**How films with (10-10) faces compare in density of states near the Fermi level, surface energy and work function**

Each of the 10 films with (10-10) faces in this table comes with its density of states near the Fermi level, surface energy and work function, as calculated with PBE in VASP 6.6.1.

| crystal | crystal structure | film | DOS within 0.2 eV of the Fermi level (states/eV per atom) | surface energy (J/m²) | work function (eV) |
|---|---|---|---|---|---|
| NiS(10-10) | NiAs type | 11.9 Å | 0.725 | 0.44 | 5.4 |
| GaSn(10-10) | NiAs type | 3.8 Å | 0.636 | 0.46 | 4.1 |
| Pd6SiGe2(10-10) | P-62m | 17.4 Å | 0.271 | 1.20 | 4.6 |
| PdPtSi(10-10) | P-62m | 22.4 Å | 0.236 | 1.52 | 4.8 |
| VP(10-10) | NiAs type | 10.9 Å | 0.929 | 1.62 | 4.8 |
| TiPdGe(10-10) | P-62m | 9.6 Å | 0.912 | 1.69 | 4.4 |
| Al5Mo(10-10) | P6_322 | 12.8 Å | 0.352 | 1.90 | 4.1 |
| HfGaRh(10-10) | P-62m | 12.5 Å | 0.650 | 1.94 | 4.2 |
| CoRh(10-10) | R-3m | 5.3 Å | 1.566 | 2.19 | 4.6 |
| VMoN2(10-10) | P6_3/mmc | 9.7 Å | 0.583 | 2.46 | 4.6 |

Of all the crystals here, CoRh(10-10) has the highest density of states near the Fermi level (1.566 states/eV per atom) and PdPtSi(10-10) the lowest (0.236 states/eV per atom). Sorting the crystals by surface energy does not bring any clear order to their densities of states near the Fermi level.